Using UPET at the PET-OMat-S level, we computed the change in volume per atom and distance to the site's neighbours of 11 point defects in crystals that contain silver. The table collects these results.

| crystal | crystal structure | defect | change in volume (%) | mean distance to neighbours (Å) |
|---|---|---|---|---|
| YAgF4 | R-3m | Ca-doped, cell of 24 atoms | -3.252 | 2.3861 |
| CdAg2SiS4 | Pmn2_1 | Cu-doped, cell of 32 atoms | -2.460 | 2.3550 |
| Cu5Ag3O4 | Pm | 25% N | -1.868 | 1.7950 |
| In4CuAg3Te8 | P-4 | As-doped, cell of 32 atoms | -1.531 | 2.5658 |
| NaTa2AgS6 | C2/m | W-doped, cell of 30 atoms | -0.741 | 2.5411 |
| Ag | P6_3/mmc | 2.78% Pt | -0.417 | 2.9116 |
| ZnAg2GeSe4 | I-4 | As-doped, cell of 32 atoms | -0.174 | 2.4862 |
| AlAgS2 | I-42d | Ga-doped, cell of 32 atoms | 0.260 | 2.3108 |
| GaAgSe2 | I-42d | Cl-doped, cell of 32 atoms | 1.208 | 2.9078 |
| ZnAg2SiTe4 | I-4 | 20% Sb | 2.023 | 2.9213 |
| AlAgTe2 | R3m | Pb-doped, cell of 28 atoms | 2.074 | 3.1532 |

Crystals with a larger distance to the site's neighbours mostly have a larger change in volume per atom as well, although this is a tendency rather than a strict rule. Compare As-doped In4CuAg3Te8 with Ga-doped AlAgS2. Although As-doped In4CuAg3Te8 has the larger distance to the site's neighbours of the two (2.5658 Å against 2.3108 Å), its change in volume per atom of -1.531 % is smaller than the 0.260 % of Ga-doped AlAgS2. Compare also Ca-doped YAgF4 with Cu5Ag3O4 with 25% N. With 2.3861 Å against 1.7950 Å, Ca-doped YAgF4 has the larger distance to the site's neighbours, while its change in volume per atom is smaller: -3.252 % for Ca-doped YAgF4 and -1.868 % for Cu5Ag3O4 with 25% N. Although Ag with 2.78% Pt and ZnAg2SiTe4 with 20% Sb agree closely in distance to the site's neighbours (2.9116 Å and 2.9213 Å), the change in volume per atom of Ag with 2.78% Pt is -0.417 % and that of ZnAg2SiTe4 with 20% Sb is 2.023 %. Of the crystals in the table, Pb-doped AlAgTe2 has the largest change in volume per atom, 2.074 %, and Ca-doped YAgF4 has the smallest, -3.252 %. Among the crystals that contain tellurium, 3 in number, the change in volume per atom averages 0.855 %. The other crystals average -0.930 %.